The table below lists the formation energy and band gap of 11 crystals of space group P1, calculated with PBEsol in GPAW. Unlike the other columns, the mean atomic mass followed directly from the formula.

| crystal | formation energy (eV/atom) | mean atomic mass (u) | band gap (eV) |
|---|---|---|---|
| ZrHfTi2O8 | -3.3163 | 41.12 | 2.900 |
| ZrSi2GeO8 | -2.5651 | 29.00 | 4.543 |
| Mg3Zn2CdO6 | -1.9749 | 34.34 | 1.588 |
| CrWMo2O12 | -1.8997 | 38.73 | 1.184 |
| MgZn3Si4N8 | -0.9685 | 27.80 | 3.434 |
| Ta4Nb2CN2 | -0.9431 | 105.52 | 0.000 |
| Pt8SeS7 | -0.4195 | 116.50 | 0.194 |
| MgIn2SnAs4 | -0.2306 | 84.04 | 0.000 |
| GeSnBi2Te5 | -0.1526 | 138.59 | 0.000 |
| Ge6Te5S | -0.1201 | 92.15 | 0.431 |
| Si3Sn3C4 | 0.5696 | 48.84 | 0.000 |

Crystals with a larger band gap mostly had a lower mean atomic mass, though not in every case. Comparing Pt8SeS7 with MgIn2SnAs4 gave an exception. Pt8SeS7 had a larger band gap, 0.194 eV against 0.000 eV, and still a mean atomic mass that was higher, 116.50 u against 84.04 u. We split the table into the 4 crystals that contain oxygen and the rest. Their mean band gaps were 2.554 eV and 0.580 eV.

Band gaps from PBEsol tend to be smaller than measured band gaps.